**Table: volume per atom and density of crystals with the wurtzite structure**

For 10 crystals with the wurtzite structure, we calculated the volume per atom and density with PBE+D3(BJ), using the unnamed code. The results are collected in the following table. The mean atomic mass is taken from the formula of each crystal rather than from the calculations.

\begin{tabular}{lrrr}
\hline
crystal & mean atomic mass (u) & volume per atom (Å³) & density (g/cm³) \\
\hline
MgS & 28 & 22.2 & 2.10 \\
AlN & 20 & 10.4 & 3.27 \\
BN & 12 & 5.9 & 3.50 \\
GaP & 50 & 20.2 & 4.14 \\
CdS & 72 & 25.1 & 4.78 \\
CoO & 37 & 11.2 & 5.56 \\
CdSe & 96 & 28.6 & 5.56 \\
AgI & 117 & 34.4 & 5.67 \\
GaN & 42 & 11.5 & 6.04 \\
TaN & 97 & 12.9 & 12.58 \\
\hline
\end{tabular}

- In most cases, the crystal with the higher mean atomic mass also has the higher density.
- This does not hold for CdSe and GaN. The mean atomic mass of CdSe is higher (96 u against 42 u), but its density of 5.56 g/cm³ is lower than the 6.04 g/cm³ of GaN.
- For CdSe the atoms are heavier than for GaN, yet the density is lower. The volume per atom explains this: 28.6 Å³ for CdSe against 11.5 Å³ for GaN. Density is mass over volume per atom, so the larger volume wins.
- The series BN 3.50 g/cm³, AlN 3.27 g/cm³, GaN 6.04 g/cm³ shows no steady trend in the density as the element moves down the group.
- Although CdSe and TaN are close in mean atomic mass, at 96 u and 97 u, their density is quite different (5.56 g/cm³ and 12.58 g/cm³).
- The highest density in the table belongs to TaN, with 12.58 g/cm³, and the lowest to MgS, with 2.10 g/cm³.